Crystals that contain lead: band gap and effective hole mass

Below are 6 crystals that contain lead with their band gap and effective hole mass. The values come from calculations with PBEsol, run in GPAW. The mean atomic mass comes from the formula, not from the calculations.

```
crystal       structure  band gap (eV)  mean atomic mass (u)  hole mass (mₑ)
Mg2Pb4TeSe4S       Amm2          0.489                 112.7             0.2
CsPbI3           I4/mcm          1.285                 144.2             0.2
MgPb2TeSe2        P-3m1          0.320                 120.7             0.2
TaAlPb2O6        P4/mmm          1.389                  71.8             0.5
Zn2Hg3Pb3Se8       Cmm2          0.298                 124.1             0.6
V2PbO6             Pnma          1.964                  45.0             1.6
```

Crystals with a higher mean atomic mass mostly have a smaller band gap. Compare CsPbI3 and MgPb2TeSe2. CsPbI3 has a higher mean atomic mass, 144.2 u against 120.7 u. Yet its band gap is larger, 1.285 eV against 0.320 eV. The band gap is largest for V2PbO6 (1.964 eV) and smallest for Zn2Hg3Pb3Se8 (0.298 eV).